**Change in volume per atom, substitution energy and distance to the site's neighbours for a set of cadmium-doped crystals**

This table summarizes calculated values of change in volume per atom, substitution energy and distance to the site's neighbours for 13 cadmium-doped crystals. Each value comes from MACE-MPA-0, as implemented in MACE 0.3.16.

```
crystal,crystal structure,defect,change in volume (%),substitution energy (eV),mean distance to neighbours (Å)
SiC,P6_3mc,"Cd-doped, cell of 32 atoms",2.9,4.34,2.1423
Lu3GaO6,R-3,"Cd-doped, cell of 40 atoms",2.4,3.48,2.2412
AlGa2N3,Immm,"Cd-doped, cell of 30 atoms",3.2,1.97,2.2968
Y3SnC,Pm-3m,"Cd-doped, cell of 40 atoms",0.0,1.47,3.4362
LiGaSe2,P-4m2,"Cd-doped, cell of 32 atoms",1.5,1.18,2.6626
AlPd,CsCl type,"Cd-doped, cell of 32 atoms",1.5,1.05,2.7723
MgCuSn,half-Heusler,"Cd-doped, cell of 24 atoms",0.5,0.61,2.7345
ZnS,P6_3mc,"Cd-doped, cell of 32 atoms",1.7,0.51,2.5141
Al3In2AsP4,Imm2,"Cd-doped, cell of 30 atoms",0.1,0.43,2.6032
Al2Ga3Sb5,R3m,"Cd-doped, cell of 30 atoms",1.3,0.38,2.8290
Ti2GaAs3,P-6m2,"Cd-doped, cell of 24 atoms",1.4,0.13,2.8466
NaTlO2,R-3m,"Cd-doped, cell of 28 atoms",-0.9,-0.06,2.3742
Au,hcp,"Cd-doped, cell of 36 atoms",0.3,-0.52,2.9538
```

Crystals with a higher substitution energy tend to have a larger change in volume per atom as well. Not every pair follows this pattern. Although Cd-doped Y3SnC has a higher substitution energy than Cd-doped Ti2GaAs3, 1.47 eV versus 0.13 eV, its change in volume per atom of 0.0 % is smaller than that of Cd-doped Ti2GaAs3, which is 1.4 %. At one end of the range stands Cd-doped SiC, with a substitution energy of 4.34 eV, and at the other Cd-doped Au, with −0.52 eV. Throughout, the defects are neutral, and the energies assume that atoms are exchanged with the pure elements.